### Maximum atomic spin moment, Fermi velocity, degree of spin polarisation near the Fermi level and volume per atom for crystals that contain chromium

The table below lists 11 crystals that contain chromium with their maximum atomic spin moment, Fermi velocity, degree of spin polarisation near the Fermi level and volume per atom. All values were calculated with PBE in GPAW 26.7.0.

```json
[
  {"crystal": "CrFeAs2 (P-3m1)", "max. spin moment of an atom (μB)": 2.4, "mean Fermi velocity (×10⁵ m/s)": 3.5, "degree of spin polarisation (%)": 40, "volume per atom (Å³)": 15.040},
  {"crystal": "MnCrSe2 (P-3m1)", "max. spin moment of an atom (μB)": 3.8, "mean Fermi velocity (×10⁵ m/s)": 3.5, "degree of spin polarisation (%)": 7, "volume per atom (Å³)": 18.427},
  {"crystal": "CrCdTe2 (R3m)", "max. spin moment of an atom (μB)": 3.4, "mean Fermi velocity (×10⁵ m/s)": 3.3, "degree of spin polarisation (%)": 100, "volume per atom (Å³)": 32.956},
  {"crystal": "TiCrS2 (P-3m1)", "max. spin moment of an atom (μB)": 2.6, "mean Fermi velocity (×10⁵ m/s)": 3.0, "degree of spin polarisation (%)": 13, "volume per atom (Å³)": 14.810},
  {"crystal": "CrFeNi2 (P4mm)", "max. spin moment of an atom (μB)": 2.2, "mean Fermi velocity (×10⁵ m/s)": 2.8, "degree of spin polarisation (%)": 5, "volume per atom (Å³)": 11.149},
  {"crystal": "TaCrCo (P3m1)", "max. spin moment of an atom (μB)": 1.6, "mean Fermi velocity (×10⁵ m/s)": 2.7, "degree of spin polarisation (%)": 9, "volume per atom (Å³)": 13.977},
  {"crystal": "CrTlS2 (R3m)", "max. spin moment of an atom (μB)": 2.6, "mean Fermi velocity (×10⁵ m/s)": 2.7, "degree of spin polarisation (%)": 53, "volume per atom (Å³)": 21.956},
  {"crystal": "ZrCrS2 (Pmm2)", "max. spin moment of an atom (μB)": 2.4, "mean Fermi velocity (×10⁵ m/s)": 2.5, "degree of spin polarisation (%)": 44, "volume per atom (Å³)": 15.986},
  {"crystal": "CrWN2 (P-6m2)", "max. spin moment of an atom (μB)": 1.3, "mean Fermi velocity (×10⁵ m/s)": 2.5, "degree of spin polarisation (%)": 52, "volume per atom (Å³)": 9.469},
  {"crystal": "CrFeCN (P3m1)", "max. spin moment of an atom (μB)": 1.4, "mean Fermi velocity (×10⁵ m/s)": 2.3, "degree of spin polarisation (%)": 18, "volume per atom (Å³)": 9.653},
  {"crystal": "CrSi (P6_3/mmc)", "max. spin moment of an atom (μB)": 1.8, "mean Fermi velocity (×10⁵ m/s)": 2.2, "degree of spin polarisation (%)": 43, "volume per atom (Å³)": 17.366}
]
```

The volume per atom ranges from 9.469 Å³ for CrWN2 up to 32.956 Å³ for CrCdTe2. Crystals with a larger volume per atom tend to have a larger maximum atomic spin moment as well, though not in every case.

Not every pair follows this. For CrSi the volume per atom is 17.366 Å³ and the maximum atomic spin moment is 1.8 μB. For TiCrS2 they are 14.810 Å³ and 2.6 μB. So the larger volume per atom here comes with the smaller maximum atomic spin moment. Crystals that contain iron (3 of them) have a mean volume per atom of 11.947 Å³, whereas the other crystals average 18.118 Å³.